Calculated mean nearest-neighbour distance, surface energy and work function of films with (010) faces

We calculated the mean nearest-neighbour distance, surface energy and work function for 14 films with (010) faces with PBEsol in CP2K 2026.2, and the results are listed below.

<table>
<tr><th>crystal</th><th>crystal structure</th><th>film</th><th>mean nearest-neighbour distance (Å)</th><th>surface energy (J/m²)</th><th>work function (eV)</th></tr>
<tr><td>TaW(010)</td><td>Cmme</td><td>6.9 Å</td><td>2.724</td><td>3.206</td><td>5.12</td></tr>
<tr><td>NiPdSi2(010)</td><td>Pmc2_1</td><td>5.8 Å</td><td>2.337</td><td>2.074</td><td>4.32</td></tr>
<tr><td>AuSn4(010)</td><td>Ccce</td><td>17.6 Å</td><td>2.881</td><td>0.461</td><td>4.11</td></tr>
<tr><td>PtGe2(010)</td><td>Pnnm</td><td>12.4 Å</td><td>2.501</td><td>1.327</td><td>4.43</td></tr>
<tr><td>Si3Ge4Sn2C(010)</td><td>Imm2</td><td>4.0 Å</td><td>2.443</td><td>0.720</td><td>4.32</td></tr>
<tr><td>Sr2PdO3(010)</td><td>Immm</td><td>6.0 Å</td><td>2.185</td><td>1.219</td><td>3.51</td></tr>
<tr><td>GaNiIrBi(010)</td><td>Pmn2_1</td><td>10.5 Å</td><td>2.493</td><td>1.426</td><td>4.35</td></tr>
<tr><td>VSn2(010)</td><td>Fddd</td><td>9.5 Å</td><td>2.644</td><td>1.077</td><td>4.18</td></tr>
<tr><td>TiPtSi2(010)</td><td>Pmn2_1</td><td>10.9 Å</td><td>2.496</td><td>1.843</td><td>4.08</td></tr>
<tr><td>HfTi2CN2(010)</td><td>Immm</td><td>8.8 Å</td><td>2.102</td><td>1.603</td><td>3.14</td></tr>
<tr><td>HfTiGe2(010)</td><td>P2_1/m</td><td>7.6 Å</td><td>2.597</td><td>1.702</td><td>3.70</td></tr>
<tr><td>CoAgAs4(010)</td><td>P2_1/c</td><td>12.0 Å</td><td>2.335</td><td>0.716</td><td>4.62</td></tr>
<tr><td>NiGe(010)</td><td>Pnma</td><td>3.4 Å</td><td>2.374</td><td>1.440</td><td>4.90</td></tr>
<tr><td>VRuO4(010)</td><td>Cmmm</td><td>13.1 Å</td><td>1.856</td><td>0.787</td><td>6.39</td></tr>
</table>

For this set of crystals, there is no clear link between the mean nearest-neighbour distance and the surface energy. The largest mean nearest-neighbour distance belongs to AuSn4(010) (2.881 Å), and the smallest to VRuO4(010) (1.856 Å). NiPdSi2(010) and CoAgAs4(010) have nearly the same mean nearest-neighbour distance (2.337 Å and 2.335 Å), but clearly different values of the surface energy: 2.074 J/m² and 0.716 J/m².